### Computed refractive index, static permittivity and effective electron mass: crystals that contain tantalum

The refractive index, static permittivity and effective electron mass shown here for 17 crystals that contain tantalum are calculated values. VASP 6.6.1 was used, with PBEsol as the method.

```
crystal       structure  long-wavelength refractive index  static relative permittivity  electron mass (mₑ)
TaCu3Se4          P-43m                              2.73                             8                 1.1
NaTaO2         P6_3/mmc                              2.72                            10                 2.9
LiTaO2         P6_3/mmc                              2.78                            14                 1.4
K2TaSbO6          Fm-3m                              2.13                            19                 0.4
ScTaO4              P-1                              2.34                            20                 1.5
CaTa2O6           P-31m                              2.08                            20                 1.3
Li2TaSbO6            R3                              2.15                            23                 0.7
Sr2TaInO6          I4/m                              2.12                            27                 0.6
Li2TaPO6             R3                              2.16                            28                 1.3
TaRuP      half-Heusler                              4.37                            30                 0.3
Li2TaBiO6            R3                              2.48                            30                 0.8
CaTaNO2            P4mm                              2.35                            33                 0.5
Ta2PbO6           P-31m                              2.28                            33                 0.9
TaNbV2O10            Pm                              2.41                            48                 0.8
ScHf2TaO8           I-4                              2.31                            65                 1.7
NaTaO3             Pnma                              2.31                           145                 1.4
CsNaTa2O6          Amm2                              2.34                           256                 0.5
```

Among the listed crystals, the refractive index is highest for TaRuP, at 4.37, and lowest for CaTa2O6, at 2.08. Between static permittivity and refractive index, no clear connection can be made out for these crystals.